Calculations with PBE, performed in Quantum ESPRESSO 7.5, yield the distance to the site's neighbours, change in volume per atom and maximum gap near the Fermi level of the 12 point defects in crystals that contain nitrogen listed below.

| crystal | crystal structure | defect | mean distance to neighbours (Å) | change in volume (%) | max. gap near the Fermi level (eV) |
|---|---|---|---|---|---|
| BN | I-4m2 | 12.5% Si, −2% biaxial strain in the (001) plane | 1.68 | 4.5 | 3.4 |
| AlGa5N6 | R3 | Zn-doped, cell of 24 atoms | 2.03 | 0.4 | 2.0 |
| Si3Ge3N8 | R-3m | Al-doped, cell of 28 atoms | 1.89 | 1.8 | 1.8 |
| AlGa2N3 | Cm | 16.7% C | 2.01 | 2.1 | 1.4 |
| ScAl2InN4 | R-3m | 12.5% Si | 2.02 | −0.7 | 1.3 |
| Ca3BN3 | P4/mmm | C-doped, cell of 28 atoms | 1.43 | −0.1 | 1.2 |
| GaN | zinc blende | Hg-doped, cell of 32 atoms | 2.23 | 2.6 | 1.1 |
| YGa6InN8 | P-42m | Zn-doped, cell of 32 atoms | 2.07 | 0.3 | 1.0 |
| Sc3In2N5 | C2/m | C-doped, cell of 30 atoms | 2.32 | 0.8 | 0.9 |
| ScInN2 | P4/mmm | Al-doped, cell of 32 atoms | 2.21 | −1.4 | 0.6 |
| AlGa4InN6 | P3m1 | O-doped, cell of 48 atoms | 2.04 | 0.8 | 0.5 |
| Sr2LiCoN2 | P4_2/mnm | Na-doped, cell of 24 atoms | 2.22 | 2.8 | 0.4 |

- Crystals with a larger maximum gap near the Fermi level tend to have a smaller distance to the site's neighbours.
- The tendency does not hold for Zn-doped AlGa5N6 and C-doped Ca3BN3. With a maximum gap near the Fermi level of 2.0 eV, Zn-doped AlGa5N6 exceeds C-doped Ca3BN3 (1.2 eV), but the distance to the site's neighbours of Zn-doped AlGa5N6, 2.03 Å, is larger than that of C-doped Ca3BN3, 1.43 Å.
- The distance to the site's neighbours ranges from 1.43 Å for C-doped Ca3BN3 to 2.32 Å for C-doped Sc3In2N5.
- Of the crystals listed, 3 contain scandium. Their mean distance to the site's neighbours is 2.18 Å, while that of the others is 1.96 Å.